Crystals that contain oxygen: band gap and formation energy

Below are 9 crystals that contain oxygen. We calculated their band gap and formation energy with rVV10, using the unnamed plane-wave code. The mean atomic mass is taken from the formula. It is not a result of the calculations.

| crystal | mean atomic mass (u) | band gap (eV) | formation energy (eV/atom) |
|---|---|---|---|
| SeCO (R3m) | 36 | 3.58 | -0.394 |
| SeO2 (P2_12_12_1) | 37 | 3.15 | -0.767 |
| ZnCdO2 (P4mm) | 52 | 0.00 | -0.969 |
| Cu3Sn5O8 (P4mm) | 57 | 0.00 | -1.098 |
| ZnPbO2 (Pmma) | 76 | 0.69 | -1.181 |
| PbO (Pbcm) | 112 | 1.85 | -1.234 |
| ZnSnO2 (P4/nmm) | 54 | 1.32 | -1.306 |
| TaBr3O (C2/m) | 87 | 1.72 | -1.749 |
| Sr2HfSnO6 (P4/mmm) | 57 | 2.34 | -2.945 |

SeCO has the highest formation energy in the table, with -0.394 eV/atom. Sr2HfSnO6 has the lowest formation energy, with -2.945 eV/atom. Crystals with a higher formation energy tend to have a lower mean atomic mass. Take PbO and Sr2HfSnO6. The formation energy of PbO is higher (-1.234 eV/atom vs. -2.945 eV/atom), but its mean atomic mass is higher (112 u vs. 57 u). This goes against the trend. Split the table into two groups. The 3 crystals that contain tin have a mean formation energy of -1.783 eV/atom. The rest have a mean of -1.049 eV/atom.